# Maximum gap near the Fermi level, distance to the site's neighbours and change in volume per atom of point defects in crystals that contain zinc

Calculated values of maximum gap near the Fermi level, distance to the site's neighbours and change in volume per atom for 12 point defects in crystals that contain zinc are collected in the table. The calculations used PBE in VASP 6.6.1.

```
crystal	crystal structure	defect	max. gap near the Fermi level (eV)	mean distance to neighbours (Å)	change in volume (%)
ZnO	wurtzite	5.56% Ga	0.64	1.9073	0.59
MgZn3O4	P3m1	Ga-doped, cell of 32 atoms	1.03	1.9205	0.70
ZnSnO3	R32	12.5% Ag	0.53	2.2221	1.59
Mg3Zn2CdO6	P3m1	Bi-doped, cell of 36 atoms	0.45	2.3015	4.49
ZnS	zinc blende	6.25% P	1.86	2.3177	0.12
MgZnO2	P4/mmm	Bi-doped, +3% biaxial strain in the (001) plane, cell of 32 atoms	1.08	2.3365	4.41
Mg3Zn4CdS8	Pm	25% Al	1.97	2.3381	1.52
Zn2CdSeS2	Cm	12.5% P	0.96	2.4106	0.04
Zn2SeS	P3m1	16.7% Al	1.04	2.4642	3.15
MgZn4Se4S	R3m	As-doped, cell of 30 atoms	0.88	2.5214	0.13
Zn3CdSe4	P-43m	Mg-doped, cell of 32 atoms	1.03	2.5733	-0.67
Zn2CdSe3	P3m1	Te-doped, cell of 24 atoms	0.69	2.6420	1.93
```

At the top of the range, Mg3Zn4CdS8 with 25% Al reaches a maximum gap near the Fermi level of 1.97 eV. At the bottom stands Bi-doped Mg3Zn2CdO6 with 0.45 eV. No clear link between the distance to the site's neighbours and the maximum gap near the Fermi level can be seen here.